# Films with (110) faces: minimum direct gap and ionisation energy

This table records the minimum direct gap and ionisation energy obtained for 6 films with (110) faces. All values were calculated with PBE+D3 in GPAW 26.7.0. Before these calculations, the structures had been relaxed with r2SCAN.

```
crystal       crystal structure    film  minimum direct gap (eV)  ionisation energy (eV)
InAs(110)           zinc blende  10.7 Å                    0.711                     4.8
MgSnAs2(110)              I-42d   4.3 Å                    1.339                     5.4
AgGaS2(110)               I-42d   6.1 Å                    2.047                     6.0
AlN(110)            zinc blende  15.5 Å                    2.951                     5.6
SiO2(110)                rutile   5.9 Å                    4.206                     8.0
SiGeO4(110)              C222_1  14.9 Å                    4.356                     8.2
```

SiGeO4(110) had the largest minimum direct gap in the table (4.356 eV), and InAs(110) had the smallest minimum direct gap (0.711 eV). A larger minimum direct gap generally went together with a higher ionisation energy. AlN(110) was an exception when compared with AgGaS2(110). Its minimum direct gap was larger, 2.951 eV against 2.047 eV, and yet its ionisation energy was lower, 5.6 eV against 6.0 eV.